The density of states near the Fermi level and substitution energy of 9 zinc-doped crystals have been calculated with PBEsol, using VASP. The results are collected in the following table.

```
crystal     crystal structure                                                               defect  DOS within 0.4 eV of the Fermi level (states/eV per atom)  substitution energy (eV)
CoNi3Si8                 Pmmm                                           Zn-doped, cell of 24 atoms                                                      0.293                     3.274
YAlPd                   P-62m                                           Zn-doped, cell of 27 atoms                                                      0.666                     1.107
Ti3IrSi4                   Pm                                           Zn-doped, cell of 32 atoms                                                      0.544                     0.773
GaMo3                   Pm-3n                                           Zn-doped, cell of 32 atoms                                                      0.433                     0.741
La3Co4Sn13              Pm-3n                                           Zn-doped, cell of 40 atoms                                                      0.408                     0.279
FeIr4                    I4/m                                           Zn-doped, cell of 30 atoms                                                      0.933                     0.129
ScAl                     R-3m  Zn-doped, +4.5% biaxial strain in the (111) plane, cell of 32 atoms                                                      0.593                     0.102
Co                        fcc                                           Zn-doped, cell of 27 atoms                                                      1.095                    -0.087
NbAl6W                   Cmmm                                           Zn-doped, cell of 32 atoms                                                      0.274                    -0.202
```

No consistent trend of the substitution energy with the density of states near the Fermi level could be identified in the table. Of all entries, Zn-doped CoNi3Si8 has the highest substitution energy, at 3.274 eV, while Zn-doped NbAl6W has the lowest, at -0.202 eV. The energies listed are those of neutral defects, with the atoms added or removed taken from or given to the pure elements.